Using MACE with MACE-MPA-0, the bulk modulus, Young's modulus and density were calculated for 8 crystals of space group Cc that contain oxygen. The table shows the results.

```
crystal       bulk modulus (GPa)  Young's modulus (GPa)  density (g/cm³)
SiCO4                         62                 115.99            2.593
AlP3O9                        70                 139.22            2.764
ScBS2O                        93                 112.02            3.004
YMg2NbO6                      98                  88.63            3.996
Mg2HfSiO6                    100                 128.11            5.011
NbSbO5                       113                 169.93            5.635
Sc4Ga2Ge3O15                 136                 154.23            4.286
Ti2N2O                       201                 236.71            4.355
```

Looking at the density column, the highest value belongs to NbSbO5 (5.635 g/cm³) and the lowest to SiCO4 (2.593 g/cm³). On the whole, the bulk modulus is higher where the density is higher.

Mg2HfSiO6 goes against this tendency. Its density is higher than that of Sc4Ga2Ge3O15 (5.011 g/cm³ against 4.286 g/cm³), yet its bulk modulus, 100 GPa, is lower than the 136 GPa of Sc4Ga2Ge3O15. Although Sc4Ga2Ge3O15 and Ti2N2O match closely in density, at 4.286 g/cm³ and 4.355 g/cm³, their bulk modulus is clearly different, 136 GPa against 201 GPa.